For 10 crystals of space group R-3m, the volume per atom, formation energy and density given below were computed with UPET at the PET-OMat-S level. The mean atomic mass listed in the table is derived from the composition rather than from the calculations.

| crystal | volume per atom (Å³) | formation energy (eV/atom) | density (g/cm³) | mean atomic mass (u) |
|---|---|---|---|---|
| Y4InN5 | 14.4 | −1.39 | 6.2 | 54.05 |
| Sc2AlInN4 | 11.1 | −1.14 | 5.4 | 35.97 |
| Al4NiPtRu2 | 13.3 | −0.78 | 8.8 | 70.48 |
| ZrVC2 | 10.9 | −0.60 | 6.3 | 41.55 |
| CoNi3Si8 | 13.1 | −0.39 | 4.8 | 38.31 |
| Al2SbP | 19.8 | −0.14 | 4.3 | 51.67 |
| Li4InAgSi2 | 15.5 | −0.14 | 4.1 | 38.33 |
| CdFe2Co4Si | 12.1 | −0.09 | 8.4 | 60.99 |
| In2Ni3Cu3 | 13.6 | 0.00 | 9.1 | 74.54 |
| Si7C | 18.7 | 0.42 | 2.3 | 26.08 |

- Among the crystals considered, In2Ni3Cu3 has the highest density (9.1 g/cm³), while Si7C has the lowest (2.3 g/cm³).
- In general, the mean atomic mass is higher where the density is higher, although the relation is not strict.
- This tendency is not without exceptions. Although Sc2AlInN4 has the higher density (5.4 g/cm³ against 4.3 g/cm³ for Al2SbP), its mean atomic mass of 35.97 u is lower than that of Al2SbP, 51.67 u.
- Density depends on both mean atomic mass and volume per atom. In the case of Al2SbP and Sc2AlInN4, the heavier atoms of Al2SbP are more than offset by its volume per atom of 19.8 Å³, compared with 11.1 Å³ for Sc2AlInN4, so that Al2SbP is the less dense of the two.
- Separating the 3 crystals that contain nickel from the rest gives mean density values of 7.6 g/cm³ and 5.3 g/cm³, respectively.

Calculations of this sort leave open whether all the crystals can be produced, as some of them have not been realised beyond theory.